## Calculated substitution energy and density of states near the Fermi level for point defects in crystals that contain niobium

For 9 point defects in crystals that contain niobium, the substitution energy and density of states near the Fermi level were calculated with rev-vdW-DF2 using VASP, and the results are collected below.

| crystal | crystal structure | defect | substitution energy (eV) | DOS within 0.4 eV of the Fermi level (states/eV per atom) |
|---|---|---|---|---|
| NbW2MoS8 | Pmm2 | Fe-doped, cell of 24 atoms | 2.54 | 0.402 |
| NbWTe2Se2 | P-6m2 | Sb-doped, cell of 24 atoms | 2.05 | 0.547 |
| NbMoTe2Se2 | P3m1 | Al-doped, cell of 24 atoms | 1.66 | 0.598 |
| NbMo3Se8 | P-6m2 | As-doped, cell of 36 atoms | 1.43 | 0.369 |
| NbMoSe2S2 | P-6m2 | Cr-doped, cell of 24 atoms | 0.77 | 0.522 |
| NbWMo2S8 | Pmm2 | Br-doped, cell of 24 atoms | -0.11 | 0.199 |
| NbReW2S8 | Pmm2 | Ta-doped, cell of 24 atoms | -0.63 | 0.420 |
| Nb2WMoSe8 | Pmm2 | Br-doped, cell of 24 atoms | -0.78 | 0.332 |
| NbW3SeS7 | P3m1 | Br-doped, cell of 48 atoms | -0.83 | 0.170 |

Looking at the density of states near the Fermi level, Br-doped NbW3SeS7 is at the low end of the table with 0.170 states/eV per atom and Al-doped NbMoTe2Se2 at the high end with 0.598 states/eV per atom. In general, where the density of states near the Fermi level is higher, the substitution energy is higher too, with some exceptions.

Al-doped NbMoTe2Se2 and Fe-doped NbW2MoS8 go against this: Al-doped NbMoTe2Se2 has a density of states near the Fermi level of 0.598 states/eV per atom and Fe-doped NbW2MoS8 one of 0.402 states/eV per atom, but the substitution energy is 1.66 eV for Al-doped NbMoTe2Se2 and 2.54 eV for Fe-doped NbW2MoS8, so that of Al-doped NbMoTe2Se2 is lower. The 6 crystals that contain tungsten have a mean density of states near the Fermi level of 0.345 states/eV per atom, the others one of 0.496 states/eV per atom. The defects are neutral, and their energies are for atoms exchanged with the pure elements.